Calculated maximum gap near the Fermi level and distance to the site's neighbours for point defects in crystals that contain chlorine

The table lists maximum gap near the Fermi level and distance to the site's neighbours for 13 point defects in crystals that contain chlorine, calculated with PBEsol in Quantum ESPRESSO.

| crystal | crystal structure | defect | max. gap near the Fermi level (eV) | mean distance to neighbours (Å) |
|---|---|---|---|---|
| GaCuPCl | I2_12_12_1 | 12.5% Zn | 0.535 | 2.293 |
| LaTeCl | P4/nmm | 12.5% Ba | 0.594 | 3.285 |
| AgCl | R-3m | S-doped, +2.4% biaxial strain in the (111) plane, cell of 32 atoms | 0.617 | 2.504 |
| Mg2AsCl | P3m1 | Se-doped, −1.2% biaxial strain in the (0001) plane, cell of 36 atoms | 1.098 | 2.507 |
| ZrNCl | – | Br-doped, sheet, cell of 24 atoms | 1.785 | 2.741 |
| PbClF | P4/nmm | I-doped, cell of 24 atoms | 2.868 | 3.393 |
| KCl | rock salt | Te-doped, cell of 32 atoms | 3.463 | 3.313 |
| RbCl | Cmmm | S-doped, −1.2% biaxial strain in the (110) plane, cell of 32 atoms | 3.597 | 3.380 |
| MgZn3Cl8 | P1 | Br-doped, cell of 24 atoms | 4.039 | 2.398 |
| YClO | P4/nmm | F-doped, cell of 24 atoms | 4.384 | 2.364 |
| Li3ClO | Pm-3m | F-doped, cell of 40 atoms | 4.481 | 2.052 |
| Cs2ClF | R-3m | Ba-doped, −1.2% biaxial strain in the (0001) plane, cell of 28 atoms | 4.902 | 2.845 |
| LiCl | R-3m | 6.25% S, +1% biaxial strain in the (111) plane | 5.040 | 2.550 |

At 5.040 eV, the maximum gap near the Fermi level of LiCl with 6.25% S is the largest maximum gap near the Fermi level in the table. At 0.535 eV, that of GaCuPCl with 12.5% Zn is the smallest maximum gap near the Fermi level. Here the maximum gap near the Fermi level says little about the distance to the site's neighbours.